Calculated lattice parameter a, lattice parameter b and band gap of crystals of space group P2/m that contain germanium

The following table gives calculated values of the lattice parameter a, lattice parameter b and band gap for 11 crystals of space group P2/m that contain germanium. All calculations were carried out with PBEsol in SIESTA 5.4.2.

| crystal | a (Å) | b (Å) | band gap (eV) |
|---|---|---|---|
| HfSi2GeO8 | 4.4179 | 2.89 | 1.8 |
| ZrSi2GeO8 | 4.4279 | 2.89 | 1.3 |
| Si2GeSnO8 | 4.3977 | 2.90 | 2.0 |
| Ti3GeO8 | 4.5675 | 2.94 | 1.5 |
| Zr2GeSnO8 | 4.7531 | 3.17 | 1.5 |
| Zr3GeO8 | 4.7520 | 3.19 | 2.1 |
| GeSn3O8 | 4.6986 | 3.19 | 0.3 |
| Ti4Si3Ge | 4.2891 | 3.62 | 0.0 |
| Hf4Si3Ge | 4.7662 | 3.88 | 0.0 |
| Zr4Si3Ge | 4.8806 | 3.92 | 0.0 |
| Cd3Ni4Ge3 | 5.0699 | 4.05 | 0.0 |

Of all the crystals listed, Cd3Ni4Ge3 had the largest lattice parameter a and Ti4Si3Ge the smallest. In most cases, a crystal with a larger lattice parameter b than another also had a larger lattice parameter a.

One exception was Ti4Si3Ge: its lattice parameter b was larger than that of Ti3GeO8 (3.62 Å against 2.94 Å), yet its lattice parameter a, 4.2891 Å, was smaller than the 4.5675 Å of Ti3GeO8. No consistent rise or fall of the lattice parameter a appeared in the series Ti4Si3Ge 4.2891 Å, Zr4Si3Ge 4.8806 Å, Hf4Si3Ge 4.7662 Å, although only one element changed, down its group. With PBEsol, calculated band gaps usually came out smaller than measured values.